**Crystals of the NiAs type: lattice parameter a and Fermi velocity**

The table lists lattice parameter a and Fermi velocity for 9 crystals of the NiAs type. We compute every value with PBE+D3(BJ), running VASP.

```
crystal   a (Å)  mean Fermi velocity (×10⁵ m/s)
InTe     4.2524                             8.3
InAs     3.9501                             7.9
LuS      3.6300                             4.6
LuTe     3.9998                             4.0
CdTe     4.2557                             4.8
HgSe     3.9886                             5.0
BiSe     3.8383                             8.1
HgS      3.8495                             4.2
AuSe     4.0857                             5.3
```

If we plot lattice parameter a against Fermi velocity for these crystals, we get no clear pattern.